This log entry collects the net spin moment per atom and formation energy of 7 crystals of two elements, calculated at the r2SCAN+D3(BJ) level in GPAW. For reference, the mean atomic mass is read off the formula rather than calculated.

| crystal | structure | net moment per atom (μB) | formation energy (eV/atom) | mean atomic mass (u) |
|---|---|---|---|---|
| VF4 | P2_1/c | 0.20 | -3.0431 | 25.39 |
| MoO2 | rutile | 0.67 | -2.0161 | 42.65 |
| MoO2 | fluorite | 0.67 | -1.9887 | 42.65 |
| MoO2 | I4_1/amd | 0.67 | -1.8752 | 42.65 |
| CuCl2 | CdI2 type | 0.33 | -0.6743 | 44.82 |
| TiTe2 | Pa-3 | 0.66 | -0.6029 | 101.02 |
| VTe2 | CdI2 type | 0.43 | -0.4386 | 102.05 |

MoO2 (rutile) and TiTe2 have nearly the same net spin moment per atom (0.67 μB and 0.66 μB), but their mean atomic mass differs clearly: 42.65 u against 101.02 u. For this set, mean atomic mass shows no obvious dependence on net spin moment per atom. Averaged over the 3 crystals that contain molybdenum, the net spin moment per atom is 0.67 μB. The remaining crystals average 0.41 μB.